I calculated the minimum direct gaps of 9 crystals of space group P3m1 with AM05, using Elk 10.4.9, and collected the results in the table below. Before these calculations, the crystal structures were relaxed with PBE. Unlike the other columns, the mean atomic mass needs no calculation beyond the formula.

| crystal | minimum direct gap (eV) | mean atomic mass (u) |
|---|---|---|
| YScGaN3 | 1.762 | 40.93 |
| AlInP2 | 1.452 | 50.94 |
| Zn2SeS | 1.321 | 60.45 |
| InAlN2 | 0.917 | 42.45 |
| YScInN3 | 1.995 | 48.45 |
| AlGa2N3 | 2.183 | 34.74 |
| MgZnO2 | 1.772 | 30.42 |
| ZnHgS2 | 0.358 | 82.52 |
| ScAlInN3 | 2.160 | 38.13 |

On the whole, a larger minimum direct gap goes with a lower mean atomic mass in this table. This does not hold for AlInP2 and InAlN2: AlInP2 has the larger minimum direct gap of the two, 1.452 eV against 0.917 eV, and still the higher mean atomic mass, 50.94 u against 42.45 u.

The tendency likewise fails for YScInN3 against YScGaN3. The minimum direct gap is larger for YScInN3 (1.995 eV) than for YScGaN3 (1.762 eV), while the mean atomic mass is higher for YScInN3 (48.45 u) than for YScGaN3 (40.93 u). Averaged over the 3 crystals that contain scandium, the minimum direct gap is 1.972 eV. For the rest it is 1.334 eV. The minimum direct gap ranges from 0.358 eV for ZnHgS2 up to 2.183 eV for AlGa2N3.